# Density, net spin moment per atom and mean nearest-neighbour distance for a set of crystals of space group P-4m2

Using PBEsol in VASP 6.6.1, I worked out the density, net spin moment per atom and mean nearest-neighbour distance for 8 crystals of space group P-4m2, and these calculated values make up the table below.

| crystal | density (g/cm³) | net moment per atom (μB) | mean nearest-neighbour distance (Å) |
|---|---|---|---|
| Mn3NiN | 7.538 | 0.000 | 2.007 |
| Mn3PtN | 10.978 | 0.000 | 2.061 |
| NaCr3N | 5.074 | 0.000 | 2.139 |
| Zr2FeBiTe2 | 8.770 | 0.346 | 2.898 |
| CrAl2FeGe2 | 5.860 | 0.473 | 2.501 |
| Al2Co2NiPt | 7.787 | 0.586 | 2.413 |
| Co3Ni3Ru2 | 10.390 | 0.675 | 2.498 |
| Co3Cu3Pt2 | 13.040 | 0.749 | 2.556 |

On the whole, crystals with a larger mean nearest-neighbour distance also have a larger net spin moment per atom, although the pattern is not perfect. Zr2FeBiTe2 goes against this. Its mean nearest-neighbour distance is larger than that of Co3Ni3Ru2 (2.898 Å against 2.498 Å), yet its net spin moment per atom is smaller (0.346 μB against 0.675 μB). Averaged over the 3 crystals that contain nitrogen, the net spin moment per atom is 0.000 μB, compared with 0.566 μB for the rest. This type of calculation does not establish that every crystal listed can be made. Some of them exist only on paper.